Using HSE06 in Quantum ESPRESSO, the ionisation energy, electron affinity and minimum direct gap were calculated for 10 films with (11-20) faces, and these values make up the table below. All calculations were done on structures that had previously been relaxed with PBEsol.

```json
[
  {"crystal": "CsRbH2(11-20)", "crystal structure": "R-3m", "film": "10.7 Å", "ionisation energy (eV)": 3.6, "electron affinity (eV)": 0.73, "minimum direct gap (eV)": 2.84},
  {"crystal": "Li2BrF(11-20)", "crystal structure": "–", "film": "8 Å, F at the surface", "ionisation energy (eV)": 7.1, "electron affinity (eV)": 1.18, "minimum direct gap (eV)": 5.93},
  {"crystal": "Sr2PH(11-20)", "crystal structure": "P3m1", "film": "4.4 Å", "ionisation energy (eV)": 3.5, "electron affinity (eV)": 1.48, "minimum direct gap (eV)": 2.07},
  {"crystal": "YScN2(11-20)", "crystal structure": "–", "film": "8 Å, Sc at the surface", "ionisation energy (eV)": 3.5, "electron affinity (eV)": 1.56, "minimum direct gap (eV)": 1.90},
  {"crystal": "Li2BrCl(11-20)", "crystal structure": "–", "film": "8 Å, Cl at the surface", "ionisation energy (eV)": 8.0, "electron affinity (eV)": 1.60, "minimum direct gap (eV)": 6.43},
  {"crystal": "Y2ScAlN4(11-20)", "crystal structure": "–", "film": "8 Å, Al at the surface", "ionisation energy (eV)": 4.0, "electron affinity (eV)": 1.66, "minimum direct gap (eV)": 2.32},
  {"crystal": "LiBr(11-20)", "crystal structure": "–", "film": "8 Å, Br at the surface", "ionisation energy (eV)": 8.0, "electron affinity (eV)": 1.84, "minimum direct gap (eV)": 6.16},
  {"crystal": "Li2IBr(11-20)", "crystal structure": "–", "film": "8 Å, I at the surface", "ionisation energy (eV)": 7.6, "electron affinity (eV)": 1.96, "minimum direct gap (eV)": 5.68},
  {"crystal": "Al2PN(11-20)", "crystal structure": "R3m", "film": "3.4 Å", "ionisation energy (eV)": 6.5, "electron affinity (eV)": 2.89, "minimum direct gap (eV)": 3.75},
  {"crystal": "LiAg2BrCl2(11-20)", "crystal structure": "P3m1", "film": "3.8 Å", "ionisation energy (eV)": 7.2, "electron affinity (eV)": 3.27, "minimum direct gap (eV)": 3.93}
]
```

There is a tendency in the table for a larger minimum direct gap to go together with a higher ionisation energy, even if not every crystal fits it. CsRbH2(11-20) does not follow this trend, however: its minimum direct gap is larger than that of Y2ScAlN4(11-20) (2.84 eV against 2.32 eV), yet its ionisation energy, 3.6 eV, is lower than the 4.0 eV of Y2ScAlN4(11-20).